The table reports maximum atomic spin moment and gap between filled and empty levels for 10 point defects in crystals that contain tin. These values were not measured but calculated, with r2SCAN in the unnamed code. The crystal structures had previously been relaxed with PBEsol.

| crystal | crystal structure | defect | max. spin moment of an atom (μB) | gap between filled and empty levels (eV) |
|---|---|---|---|---|
| MgSnO2 | P2_1/m | Ga-doped, cell of 32 atoms | 0.1 | 1.08 |
| Ge3Sn3N8 | C2 | N vacancy (site 2 of 4), cell of 27 atoms | 0.1 | 0.10 |
| Ti2SnO6 | C2 | Sb-doped, cell of 36 atoms | 0.2 | 0.57 |
| ZnSnP2 | I-42d | P vacancy, cell of 31 atoms | 0.1 | 0.00 |
| Ge5SnN8 | Pm | Ge vacancy (site 1 of 5), cell of 27 atoms | 0.7 | 0.09 |
| Si4SnC5 | Cm | Si vacancy (site 3 of 4), cell of 29 atoms | 0.4 | 0.00 |
| Al2Cd3SnO8 | Cm | Al vacancy (site 2 of 2), cell of 27 atoms | 0.5 | 0.00 |
| Ga4SiSnO10 | Amm2 | 3.33% N | 0.6 | 1.44 |
| SiGeSnN4 | Pm | 6.25% C | 0.5 | 1.44 |
| HfSnO4 | P-42_1m | Sn vacancy, cell of 47 atoms | 0.5 | 0.00 |

A clear correlation between gap between filled and empty levels and maximum atomic spin moment is not found in the present data.